Calculated values of minimum optical phonon frequency, maximum zone-centre phonon frequency without LO shift, density and mean nearest-neighbour distance for crystals that contain aluminium

For 13 crystals that contain aluminium, the minimum optical phonon frequency, maximum zone-centre phonon frequency without LO shift, density and mean nearest-neighbour distance were calculated with PET-OMat-S using UPET 0.3.1. The results are given in the table below.

| crystal | min. optical phonon at Γ (cm⁻¹) | max. phonon at Γ, no LO shift (cm⁻¹) | density (g/cm³) | mean nearest-neighbour distance (Å) |
|---|---|---|---|---|
| Mg6Zn2AlN (P4/mmm) | −155 | 667.7 | 2.442 | 2.4533 |
| AlInAu2O4 (R-3m) | 44 | 660.4 | 9.357 | 2.0715 |
| Al2S3 (Cc) | 88 | 491.0 | 2.216 | 2.2354 |
| AlIn4P5 (Imm2) | 57 | 402.9 | 4.232 | 2.4965 |
| Al3CuRu2 (Cmmm) | 133 | 380.5 | 7.157 | 2.5554 |
| Lu2Al8Co (P4/mmm) | 90 | 373.0 | 5.401 | 2.7292 |
| Al5RhMo2 (P4/mmm) | 87 | 355.6 | 5.899 | 2.7039 |
| Al3Ga2Sb2As3 (Cm) | 52 | 340.5 | 4.397 | 2.5242 |
| Al6Sn (C2/m) | 33 | 324.0 | 3.579 | 2.8288 |
| AlGaRu2 (Heusler) | 144 | 303.0 | 9.045 | 2.6119 |
| Nb3AlRu2 (P4/mmm) | 84 | 288.9 | 8.507 | 2.7678 |
| Al3Cu (P4/mmm) | 90 | 288.9 | 4.034 | 2.6633 |
| CaAlCuAs2 (Pmmm) | −116 | 228.1 | 3.567 | 2.6380 |

- The mean nearest-neighbour distance ranged from 2.0715 Å for AlInAu2O4 to 2.8288 Å for Al6Sn.
- Crystals with a higher maximum zone-centre phonon frequency without LO shift generally had a smaller mean nearest-neighbour distance, although the trend was not strict.
- Compared with AlGaRu2, Lu2Al8Co had a higher maximum zone-centre phonon frequency without LO shift (373.0 cm⁻¹ against 303.0 cm⁻¹) but a larger mean nearest-neighbour distance (2.7292 Å against 2.6119 Å), contrary to the trend.

The table reports imaginary phonon frequencies with a negative sign. A structure with any such frequency was taken to be unstable in that form.